## Calculated minimum direct gap and effective hole mass of crystals of two elements

For 6 crystals of two elements, the minimum direct gap and effective hole mass given here were calculated with LDA, using SIESTA. The structural parameters on which these values rest were obtained in an earlier relaxation with PBEsol.

```
crystal          minimum direct gap (eV)  hole mass (mₑ)
Y2Se3 (P-3m1)                      1.480             0.3
AlAs (wurtzite)                    1.775             0.3
AlP (wurtzite)                     2.291             0.4
PbF2 (Pnma)                        4.393             1.7
SrF2 (Pnma)                        6.995             2.1
CaF2 (Pnma)                        7.545             2.1
```

The minimum direct gap ranges from 1.480 eV for Y2Se3 to 7.545 eV for CaF2. The effective hole mass and the minimum direct gap tend to increase together: where the effective hole mass is larger, the minimum direct gap is mostly larger too. A mean minimum direct gap of 6.311 eV is found for the 3 entries that contain fluorine, compared with 1.849 eV for the rest of the table.